### Calculated band gaps of crystals of space group Cmc2_1

I ran r2SCAN calculations in VASP for 9 crystals of space group Cmc2_1, and the table below gives the band gaps that came out of them. The geometries come from an earlier relaxation with PBE, not from these calculations. The column with the mean atomic mass needs no calculation, as it is fixed by the formula.

| crystal | band gap (eV) | mean atomic mass (u) |
|---|---|---|
| ScNbO4 | 3.31 | 33.64 |
| Al3PN2 | 3.02 | 23.32 |
| Zn2CdS3 | 2.17 | 56.56 |
| Al2InP3 | 2.13 | 43.62 |
| Cs2PbO3 | 1.84 | 86.84 |
| Rb2PbO3 | 1.67 | 71.02 |
| K2PbO3 | 1.65 | 55.57 |
| PdPt2Te3 | 0.00 | 146.56 |
| PdBi | 0.00 | 157.70 |

Take K2PbO3 1.65 eV, Rb2PbO3 1.67 eV, Cs2PbO3 1.84 eV, where one element moves down its group and the rest stay the same. The band gap goes up at every step. The band gap and the mean atomic mass broadly run against each other here, so that a larger band gap usually comes with a lower mean atomic mass. Cs2PbO3 and K2PbO3 go against the trend. With a band gap of 1.84 eV, Cs2PbO3 lies above K2PbO3 at 1.65 eV, while its mean atomic mass is higher, at 86.84 u against 55.57 u.